### Comparing volume per atom and band gap across crystals that contain mercury

The table gives calculated volume per atom and band gap for 13 crystals that contain mercury. The calculations were done in the unnamed plane-wave code at the HSE06 level.

| crystal | structure | volume per atom (Å³) | band gap (eV) |
|---|---|---|---|
| Li2HgSiSe4 | Aem2 | 24.42 | 2.679 |
| Zn2HgO3 | R-3m | 12.14 | 2.122 |
| Mg3HgTe4 | P-43m | 34.13 | 1.960 |
| Zn2HgS3 | P1 | 19.81 | 1.643 |
| Mg2CdHg2Te5 | Imm2 | 34.69 | 1.363 |
| Hg3PbS4 | P-43m | 28.19 | 1.188 |
| Zn3Hg2Se5 | Imm2 | 25.47 | 1.096 |
| Ag2HgGeSe2S2 | Fmm2 | 25.03 | 0.820 |
| Ag2HgSiTe4 | I-42m | 31.68 | 0.668 |
| Cu2HgGeTe4 | I-42m | 28.79 | 0.433 |
| HgS | zinc blende | 25.94 | 0.377 |
| CdHg3O4 | Pm-3m | 13.96 | 0.000 |
| CdHgO2 | P4/mmm | 13.66 | 0.000 |

We looked for a link between the volume per atom and the band gap, but in this table there is no clear one. The volume per atom ranges from 12.14 Å³ for Zn2HgO3 up to 34.69 Å³ for Mg2CdHg2Te5. The 3 crystals that contain oxygen have a mean volume per atom of 13.25 Å³, compared with 27.82 Å³ for the others.